The table lists the density of states near the Fermi level and work function of 8 films that contain tantalum, as calculated with vdW-DF-cx in VASP. All calculations were performed on structures previously relaxed with PBE.

```
crystal         crystal structure                     film  DOS within 0.2 eV of the Fermi level (states/eV per atom)  work function (eV)
TaNb2C3(001)                 Immm                   14.3 Å                                                       0.42                4.03
TaW2MoSi8(100)                  –   9 Å, Ta at the surface                                                       0.53                4.28
TaGe2(0001)                P6_222                    6.8 Å                                                       0.66                4.49
TaNbAsP(010)                 Imm2                    5.1 Å                                                       0.97                4.58
TiTa2Mo3(100)                   –  10 Å, Ti at the surface                                                       1.25                3.78
TaMo(100)                       –  10 Å, Ta at the surface                                                       1.27                4.06
Ta2NbMo3(100)                   –  10 Å, Nb at the surface                                                       1.33                3.94
TiTa(010)                    Cmmm                   13.9 Å                                                       1.78                4.68
```

Of all entries, TiTa(010) has the highest density of states near the Fermi level, at 1.78 states/eV per atom, while TaNb2C3(001) has the lowest, at 0.42 states/eV per atom. No clear relation between the density of states near the Fermi level and the work function is seen in this table.